**A table of density of states near the Fermi level, volume per atom and density for crystals that contain indium**

This table gives calculated values of density of states near the Fermi level, volume per atom and density for 12 crystals that contain indium. The calculations were done with LDA in SIESTA. The mean atomic mass is fixed by the formula alone, so it does not depend on the calculations.

```
crystal,structure,DOS within 0.2 eV of the Fermi level (states/eV per atom),mean atomic mass (u),volume per atom (Å³),density (g/cm³)
V3InCu3Pd,P4mm,0.76,71,13.207,8.9
In5Sn,R32,0.44,115,25.230,7.6
LiInAuSn,F-43m,0.43,109,19.325,9.4
InAgSn,P3m1,0.41,114,22.004,8.6
In2Te3,P3m1,0.38,122,35.731,5.7
InAuSn2,P4/mmm,0.38,137,22.747,10.0
InAu2Sn2Pb,R3m,0.35,159,24.649,10.7
LiIn,Fd-3m,0.17,61,18.773,5.4
InP2BrO4,P4/mmm,0.10,40,12.469,5.3
GaIn2SbP2,P3m1,0.09,81,26.143,5.1
ZnInBiTe,R3m,0.03,129,32.575,6.6
GaInN2,P-6m2,0.01,53,12.968,6.8
```

In most cases, a crystal whose mean atomic mass is higher also has a larger volume per atom. Compare InAuSn2 with GaIn2SbP2. Although InAuSn2 has the higher mean atomic mass of the two (137 u and 81 u), its volume per atom of 22.747 Å³ is smaller than the 26.143 Å³ of GaIn2SbP2. The volume per atom ranges from 12.469 Å³ for InP2BrO4 up to 35.731 Å³ for In2Te3.